Computed electron affinity, mean nearest-neighbour distance and ionisation energy for a set of sheets that contain zirconium

This memo collects calculated electron affinity, mean nearest-neighbour distance and ionisation energy for 7 sheets that contain zirconium. The calculations were run with PBEsol in VASP.

```
crystal	electron affinity (eV)	mean nearest-neighbour distance (Å)	ionisation energy (eV)
Zr2TiSnS8	5.682	2.49	6.317
ZrBr2	3.718	2.73	4.300
ZrTeSe	5.050	2.74	5.069
ZrHf2PtS8	5.370	2.46	6.195
ZrSn3Se8	5.769	2.70	5.963
Zr3TiS8	5.581	2.48	6.198
ZrTiSn2S8	5.754	2.46	6.566
```

The mean nearest-neighbour distance and the ionisation energy mostly move in opposite directions. A crystal with a larger mean nearest-neighbour distance usually has a lower ionisation energy. One exception: Zr2TiSnS8 has a larger mean nearest-neighbour distance than ZrHf2PtS8 (2.49 Å against 2.46 Å), while the ionisation energy of Zr2TiSnS8 is higher (6.317 eV against 6.195 eV).